Calculations with PBE in GPAW 26.7.0 supplied the defect formation energy and maximum gap near the Fermi level of the 13 zinc vacancies shown in the table.

| crystal | crystal structure | defect | defect formation energy (eV) | max. gap near the Fermi level (eV) |
|---|---|---|---|---|
| Zn2BeTeS2 | Imm2 | Zn vacancy (next to 4 S), cell of 29 atoms | 2.7 | 1.711 |
| MgZnF4 | Cmmm | Zn vacancy, −2% biaxial strain in the (001) plane, cell of 23 atoms | 8.4 | 5.444 |
| Mg2ZnO3 | Immm | Zn vacancy, cell of 29 atoms | 4.6 | 3.115 |
| Zn2CdS3 | P3m1 | Zn vacancy (site 2 of 4), cell of 35 atoms | 4.2 | 1.364 |
| ZnCo2S4 | spinel | Zn vacancy, cell of 27 atoms | 2.1 | 0.450 |
| ZnCdTeSe | Cm | Zn vacancy, +2.25% biaxial strain in the (11-20) plane, cell of 31 atoms | 2.7 | 0.527 |
| ZnAl2O4 | spinel | Zn vacancy, cell of 27 atoms | 6.2 | 3.679 |
| ZnO | rock salt | Zn vacancy, cell of 31 atoms | 3.7 | 0.849 |
| MgZnGe2O6 | Pmc2_1 | Zn vacancy, cell of 39 atoms | 5.5 | 2.196 |
| Zn5TeC2 | P-62m | Zn vacancy (site 2 of 2), −2% biaxial strain in the (0001) plane, cell of 23 atoms | 1.8 | 0.388 |
| KZnP | P6_3/mmc | Zn vacancy, −1% biaxial strain in the (0001) plane, cell of 23 atoms | 2.1 | 0.629 |
| Zn2TeSe | P3m1 | Zn vacancy (site 5 of 6), cell of 35 atoms | 2.1 | 0.418 |
| ZnAl2Se4 | I-4 | Zn vacancy, cell of 34 atoms | 3.3 | 1.907 |

Where the defect formation energy is higher, the maximum gap near the Fermi level is usually larger too. Take the Zn vacancy in Zn2CdS3 and the Zn vacancy in ZnAl2Se4. The defect formation energy of the Zn vacancy in Zn2CdS3 is higher, 4.2 eV against 3.3 eV, but its maximum gap near the Fermi level, 1.364 eV, is smaller than that of the Zn vacancy in ZnAl2Se4, 1.907 eV. Likewise, the Zn vacancy in ZnO and the Zn vacancy in Zn2BeTeS2 do not follow the pattern. With 3.7 eV, the Zn vacancy in ZnO has the higher defect formation energy of the two, compared with 2.7 eV for the Zn vacancy in Zn2BeTeS2, yet the maximum gap near the Fermi level of the Zn vacancy in ZnO (0.849 eV) is smaller than that of the Zn vacancy in Zn2BeTeS2 (1.711 eV). The maximum gap near the Fermi level ranges from 0.388 eV for the Zn vacancy in Zn5TeC2 to 5.444 eV for the Zn vacancy in MgZnF4. All defects are treated as neutral. Their energies are given for exchange of atoms with the pure elements.